# Crystals of space group Cmcm: formation energy and density of states near the Fermi level

Below are formation energy and density of states near the Fermi level of 11 crystals of space group Cmcm. All values were calculated with PBE in CP2K.

\begin{tabular}{lrr}
\hline
crystal & formation energy (eV/atom) & DOS within 0.2 eV of the Fermi level (states/eV per atom) \\
\hline
Ti3Sn & -0.2737 & 1.01 \\
NbP & -0.7737 & 0.53 \\
AlSb & 0.0625 & 0.40 \\
BaSn & -0.7152 & 0.40 \\
SrSi & -0.4180 & 0.35 \\
BaGe & -0.6210 & 0.34 \\
Au2PbP2 & -0.1639 & 0.33 \\
Au2Pd & -0.0893 & 0.32 \\
NiB & -0.2325 & 0.31 \\
HfGe2 & -0.4924 & 0.26 \\
ZrSi2 & -0.6784 & 0.23 \\
\hline
\end{tabular}

Here the formation energy says little about the density of states near the Fermi level. Of all crystals here, Ti3Sn has the highest density of states near the Fermi level and ZrSi2 the lowest.